**Worked example: band gap and electron affinity for sheets that contain sulfur**

The table lists 7 sheets that contain sulfur together with their band gap and electron affinity. All values were calculated with rev-vdW-DF2 in VASP 6.6.1. The crystal structures were relaxed beforehand with PBE+D3(BJ).

<table>
<tr><th>crystal</th><th>form</th><th>band gap (eV)</th><th>electron affinity (eV)</th></tr>
<tr><td>WMoSe2S2</td><td>single layer</td><td>1.7</td><td>3.9</td></tr>
<tr><td>GaS</td><td>2 layers</td><td>2.1</td><td>4.1</td></tr>
<tr><td>MoS2</td><td>parallel, S over S</td><td>1.5</td><td>4.4</td></tr>
<tr><td>MoSeS</td><td>4 layers</td><td>0.7</td><td>4.9</td></tr>
<tr><td>SnS2</td><td>5 layers</td><td>1.3</td><td>5.5</td></tr>
<tr><td>ZrS2</td><td>parallel, S over S</td><td>1.0</td><td>5.6</td></tr>
<tr><td>Hf3TiS8</td><td>2 layers</td><td>0.5</td><td>5.8</td></tr>
</table>

The largest band gap in the table belongs to GaS, at 2.1 eV. The smallest belongs to Hf3TiS8, at 0.5 eV. Next we compare the band gap with the electron affinity. Crystals with a larger band gap mostly have a smaller electron affinity. An example against the trend is GaS compared with WMoSe2S2. With 2.1 eV against 1.7 eV, GaS has the larger band gap. Its electron affinity, however, is larger: 4.1 eV against 3.9 eV.